**Computed maximum atomic spin moment and gap between filled and empty levels for point defects in crystals that contain fluorine**

We collect here the maximum atomic spin moment and gap between filled and empty levels of 7 point defects in crystals that contain fluorine. PBE calculations in GPAW 26.7.0 provide every value. We take the geometries from an earlier relaxation with r2SCAN.

| crystal | crystal structure | defect | max. spin moment of an atom (μB) | gap between filled and empty levels (eV) |
|---|---|---|---|---|
| Al2GaF9 | Cmmm | S-doped, cell of 24 atoms | 0.474 | 0.41 |
| CaMgF4 | P4/mmm | Ag-doped, cell of 24 atoms | 0.565 | 0.00 |
| MgF2 | P3_121 | 16.7% O | 0.519 | 0.83 |
| NaAuF4 | I4/mcm | F interstitial, cell of 25 atoms | 0.308 | 0.03 |
| SrBrF | P4/nmm | S-doped, cell of 24 atoms | 0.436 | 0.63 |
| Cs3RbF4 | Pm-3m | F vacancy (next to 6 Cs), cell of 31 atoms | 0.014 | 0.00 |
| YScF6 | Fm-3m | Zr-doped, cell of 32 atoms | 0.475 | 0.00 |

The maximum atomic spin moment ranges from 0.014 μB for the F vacancy in Cs3RbF4 to 0.565 μB for Ag-doped CaMgF4. The maximum atomic spin moment and the gap between filled and empty levels show no clear relation in this table. The maximum atomic spin moment hardly separates S-doped Al2GaF9 from Zr-doped YScF6, at 0.474 μB and 0.475 μB, while the gap between filled and empty levels does, at 0.41 eV and 0.00 eV.